Crystals that contain scandium: formation energy and maximum atomic spin moment

Calculated formation energy and maximum atomic spin moment for 17 crystals that contain scandium follow. Method: PBE, program: Quantum ESPRESSO 7.5. Mean atomic mass is not a calculated result. It follows from the formula.

\begin{tabular}{lrrr}
\hline
crystal & formation energy (eV/atom) & mean atomic mass (u) & max. spin moment of an atom (μB) \\
\hline
KScFe2O4 (P4/mmm) & -1.8254 & 32.5 & 2.668 \\
ScFeBi2O6 (Cm) & -1.7179 & 61.5 & 3.630 \\
Sc2FeCoO6 (R3) & -2.2433 & 30.1 & 1.091 \\
ScTi2BiO6 (R3) & -2.5361 & 44.6 & 0.657 \\
RbScCuN2 (P-4m2) & -0.4060 & 44.4 & 0.231 \\
LiScFe2O4 (P4/mmm) & -1.8248 & 28.4 & 2.485 \\
ScFePd (Imma) & -0.4457 & 69.1 & 2.474 \\
ScFeBi2O6 (R3) & -1.7666 & 61.5 & 3.686 \\
ScTiO3 (R-3c) & -3.0128 & 28.2 & 0.590 \\
Sc2CoSiN4 (P-6m2) & -0.6962 & 29.1 & 1.248 \\
YScMn2O6 (P-3m1) & -2.6109 & 34.0 & 3.161 \\
LaSc2FeO6 (R32) & -2.7999 & 38.1 & 3.619 \\
Sc5FeSb3 (P6\_3/mcm) & -0.6731 & 71.8 & 1.735 \\
Sr3CaSc2Ru2O12 (R3) & -2.4762 & 39.3 & 1.505 \\
ScTi2AlO6 (P4/mmm) & -2.0967 & 26.4 & 1.081 \\
LiScCr2O4 (Pmmm) & -2.0084 & 27.5 & 2.021 \\
ScFeO3 (R32) & -2.3113 & 29.8 & 3.816 \\
\hline
\end{tabular}

At the top of the maximum atomic spin moment range is ScFeO3 with 3.816 μB. At the bottom is RbScCuN2 with 0.231 μB. In this set, mean atomic mass does not follow maximum atomic spin moment in any clear way. Averaged over the 3 crystals that contain titanium, maximum atomic spin moment is 0.776 μB. Over the remaining crystals it is 2.384 μB.